**Calculated outward shift of the neighbours and defect formation energy for vanadium vacancies in crystals that contain nitrogen**

Using MACE 0.3.16 with MACE-MPA-0, the outward shift of the neighbours and defect formation energy were calculated for 6 vanadium vacancies in crystals that contain nitrogen. The table below shows what came out.

| crystal | crystal structure | defect | mean outward shift of neighbours (Å) | defect formation energy (eV) |
|---|---|---|---|---|
| VFe2N3 | P3m1 | V vacancy, cell of 23 atoms | -0.067 | 2.8 |
| HfVN2 | P-6m2 | V vacancy, cell of 31 atoms | 0.193 | 0.6 |
| VAlHN2 | P-6m2 | V vacancy, +2% biaxial strain in the (0001) plane, cell of 34 atoms | 0.376 | 4.3 |
| TaVN2 | P-6 | V vacancy (site 3 of 3), cell of 35 atoms | 0.028 | 2.0 |
| VN | P6_3/mmc | V vacancy (site 1 of 2), cell of 31 atoms | 0.054 | 0.4 |
| V4C3N | Pm-3m | V vacancy (next to 4 C and 2 N), cell of 31 atoms | 0.033 | 3.6 |

Sorting the crystals by defect formation energy does not bring any order into the outward shift of the neighbours. In this table, the two properties are not clearly related.